This table covers 7 point defects in crystals that contain nitrogen. It gives their maximum atomic spin moment, change in volume per atom, gap between filled and empty levels and distance to the site's neighbours, calculated with PBE. The program was Quantum ESPRESSO.

```
crystal,crystal structure,defect,max. spin moment of an atom (μB),change in volume (%),gap between filled and empty levels (eV),mean distance to neighbours (Å)
HfCrCN,Cm,"Ge-doped, cell of 32 atoms",1.938,3.4,0.000,2.492
Si5GeN8,I-4,"Sb-doped, cell of 28 atoms",0.152,5.1,0.000,2.125
Y2CBrN3,Cmmm,8.33% O,0.033,2.0,0.090,1.216
Y2Si3N4O3,P-42_1m,"B-doped, cell of 48 atoms",0.121,-1.4,0.155,1.579
Si3N4,P6_3/m,12.5% C,0.373,2.7,0.253,1.808
Ca2NCl,P-3m1,"C-doped, cell of 36 atoms",0.556,1.2,0.612,2.517
NaLiSi2Ge2N6,Cm,8.33% C,0.410,1.3,0.950,1.875
```

There is a negative tendency. Where the gap between filled and empty levels is larger, the change in volume per atom is mostly smaller. An exception: NaLiSi2Ge2N6 with 8.33% C has a larger gap between filled and empty levels than B-doped Y2Si3N4O3 (0.950 eV against 0.155 eV). Its change in volume per atom is larger all the same (1.3 % against -1.4 %).